# Crystals that contain indium: elastic constant C11, longitudinal speed of sound and band gap

For 10 crystals that contain indium I ran PBEsol calculations in the unnamed plane-wave code. The table gives the resulting elastic constant C11, longitudinal speed of sound and band gap.

\begin{tabular}{lrrr}
\hline
crystal & C11 (GPa) & longitudinal speed of sound (km/s) & band gap (eV) \\
\hline
AlInO3 (R32) & 353.99 & 7.33 & 2.5 \\
ScAlGaInO6 (R3) & 345.37 & 7.58 & 3.1 \\
YSc2InN4 (I-4m2) & 337.71 & 7.78 & 0.7 \\
In2Ni2SnSb (P-4m2) & 135.43 & 4.13 & 0.0 \\
Al2InAs2P (P3m1) & 126.31 & 5.39 & 1.4 \\
CuInS2 (P-4m2) & 124.38 & 4.81 & 0.0 \\
AlGa2In2As5 (I-4m2) & 116.38 & 4.60 & 0.2 \\
In2FeS4 (spinel) & 113.55 & 5.10 & 0.0 \\
GaIn5SbP5 (P3m1) & 103.24 & 4.54 & 0.0 \\
In7Sb2As4P (R3m) & 86.56 & 3.88 & 0.0 \\
\hline
\end{tabular}

Mean band gap: 1.8 eV for the 4 crystals that contain aluminium, 0.1 eV for the rest. Crystals with a larger band gap mostly have a higher longitudinal speed of sound too. AlInO3 and YSc2InN4 go against this. AlInO3 has the larger band gap (2.5 eV against 0.7 eV), yet its longitudinal speed of sound is lower: 7.33 km/s against 7.78 km/s.